Table of band gap, lattice parameter a and elastic constant C33 for crystals of space group I-42d

Below are 16 crystals of space group I-42d with their band gap, lattice parameter a and elastic constant C33, all computed with PBE using VASP.

| crystal | band gap (eV) | a (Å) | C33 (GPa) |
|---|---|---|---|
| MgCl2 | 5.32 | 6.20 | 8.95 |
| SiS2 | 3.29 | 5.64 | 46.57 |
| LiBS2 | 2.51 | 5.37 | 85.04 |
| SiSe2 | 2.43 | 5.98 | 35.53 |
| HfSe2 | 2.01 | 6.27 | 17.92 |
| GeSe2 | 1.62 | 6.06 | 29.53 |
| CdZnS2 | 1.41 | 5.71 | 77.33 |
| LiInTe2 | 1.39 | 6.52 | 35.73 |
| SiSnC2 | 1.31 | 4.74 | 272.64 |
| SnSe2 | 1.30 | 6.29 | 21.16 |
| MgHfAs2 | 1.21 | 6.11 | 63.55 |
| BeSiAs2 | 1.05 | 5.37 | 135.43 |
| ZnCdTe2 | 0.78 | 6.41 | 53.31 |
| ZnCdSe2 | 0.75 | 5.99 | 65.29 |
| BeGeAs2 | 0.62 | 5.45 | 122.67 |
| CoCl2 | 0.34 | 5.81 | 16.15 |

A higher elastic constant C33 generally goes with a smaller lattice parameter a here, though not in every case. The tendency fails for ZnCdTe2 compared with CoCl2. Its elastic constant C33 is higher (53.31 GPa against 16.15 GPa), but its lattice parameter a is larger (6.41 Å against 5.81 Å). The elastic constant C33 is highest for SiSnC2 (272.64 GPa) and lowest for MgCl2 (8.95 GPa).